### Calculated band gaps for crystals that contain hydrogen

Calculated band gaps are given for 9 crystals that contain hydrogen. The calculations were done with SCC-DFTB+LJ in DFTB+. A separate method, HSE06+D3, was used earlier to relax the structures. The mean atomic mass is not a result of the calculations. It follows from the formula.

| crystal | structure | mean atomic mass (u) | band gap (eV) |
|---|---|---|---|
| H11C16N3 | P-1 | 8.18 | 2.4 |
| H6C8O | P2_1 | 7.88 | 3.2 |
| H3C4O | P2_1/c | 8.38 | 3.6 |
| H6C8S | P2_1 | 8.95 | 2.7 |
| H12C11S | P-1 | 7.34 | 2.8 |
| H3C4S | P2_1/c | 10.39 | 2.7 |
| H3C5 | P2_1/c | 7.88 | 3.1 |
| H4C8N | P-1 | 8.78 | 2.1 |
| H15C14SO | P-1 | 7.46 | 1.7 |

The band gap ranges from 1.7 eV for H15C14SO to 3.6 eV for H3C4O. Between mean atomic mass and band gap, no clear connection appears in this table. The mean atomic mass is almost equal for H12C11S (7.34 u) and H15C14SO (7.46 u). The band gap, however, is 2.8 eV for H12C11S and 1.7 eV for H15C14SO.